# Table of density, band gap and mean nearest-neighbour distance for crystals that contain lutetium

With TPSS in VASP, we calculate the density, band gap and mean nearest-neighbour distance of 6 crystals that contain lutetium and list them below. We obtain the mean atomic mass from the formula alone, not from the calculations.

| crystal | density (g/cm³) | mean atomic mass (u) | band gap (eV) | mean nearest-neighbour distance (Å) |
|---|---|---|---|---|
| LuYB4C4 (P4/m) | 6.072 | 35.52 | 0.00 | 1.74 |
| LuYO3 (cubic perovskite) | 7.317 | 62.37 | 1.04 | 2.24 |
| Lu2InN3 (P-3m1) | 11.165 | 84.46 | 1.12 | 2.32 |
| LaLuAl2O6 (P4/mmm) | 7.541 | 46.38 | 3.24 | 2.00 |
| LaLuO3 (P3m1) | 8.286 | 72.38 | 4.25 | 2.28 |
| LuYSi2O7 (C2) | 5.114 | 39.28 | 5.06 | 1.74 |

On the whole, the crystals with the larger mean nearest-neighbour distance also have the higher mean atomic mass.